## The gap between filled and empty levels and maximum atomic spin moment of point defects in crystals that contain magnesium

For 7 point defects in crystals that contain magnesium, the gap between filled and empty levels and maximum atomic spin moment were calculated with DD-RSH-CAM using the unnamed plane-wave code, and the results are collected in the following table. Before these calculations, all structures were relaxed with r2SCAN.

```
crystal,crystal structure,defect,gap between filled and empty levels (eV),max. spin moment of an atom (μB)
MgCN2,P6_3/mmc,"Sb-doped, cell of 72 atoms",2.651,0.3
La2MgGeO6,R-3,"Al-doped, cell of 40 atoms",0.000,0.1
MgWO4,P2/c,"Cu-doped, cell of 24 atoms",6.093,0.9
Mg6NiO8,Fm-3m,"Mg interstitial, cell of 31 atoms",3.278,1.3
MgTa2O6,P4_2/mnm,"Ru-doped, cell of 36 atoms",3.817,2.0
Mg2AlAgS4,I-42m,"Na-doped, cell of 40 atoms",0.457,0.1
MgCu2SiS4,Pmn2_1,"Sb-doped, cell of 32 atoms",1.221,0.2
```

The 4 crystals that contain oxygen have a mean maximum atomic spin moment of 1.1 μB, the others one of 0.2 μB. Where the gap between filled and empty levels is larger, the maximum atomic spin moment is mostly larger too. Compared with the Mg interstitial in Mg6NiO8, Cu-doped MgWO4 has the larger gap between filled and empty levels (6.093 eV against 3.278 eV). Even so, its maximum atomic spin moment is smaller: 0.9 μB against 1.3 μB.